# Crystals of space group C2: formation energy, effective electron mass and band gap

For 8 crystals of space group C2, the formation energy, effective electron mass and band gap were calculated with PBE+D3(BJ) using GPAW 26.7.0. The results are given in the table. Mean atomic masses were computed from the formula of each crystal and are not results of the calculations.

| crystal | formation energy (eV/atom) | electron mass (mₑ) | mean atomic mass (u) | band gap (eV) |
|---|---|---|---|---|
| Si3GeC2O4 | -1.323 | 0.640 | 24.49 | 2.33 |
| BiSbBr6 | -0.912 | 0.610 | 101.27 | 2.28 |
| ZnCdP2S6 | -0.512 | 0.287 | 43.21 | 1.97 |
| SiGe3C2O4 | -0.899 | 0.374 | 33.40 | 1.68 |
| Nb2BiSbCl16 | -1.235 | 2.343 | 54.19 | 1.54 |
| ZnCdAs2S6 | -0.306 | 0.236 | 52.00 | 1.51 |
| Ti3Br5ClF6 | -2.339 | 1.489 | 46.17 | 0.63 |
| AlPTe2S2 | -0.271 | 0.531 | 62.88 | 0.45 |

With 2.343 mₑ, the effective electron mass of Nb2BiSbCl16 is the largest in the set. With 0.236 mₑ, that of ZnCdAs2S6 is the smallest. In general, the formation energy is lower where the effective electron mass is larger. Compared with ZnCdP2S6, AlPTe2S2 has a larger effective electron mass (0.531 mₑ against 0.287 mₑ) and nevertheless a higher formation energy (-0.271 eV/atom against -0.512 eV/atom).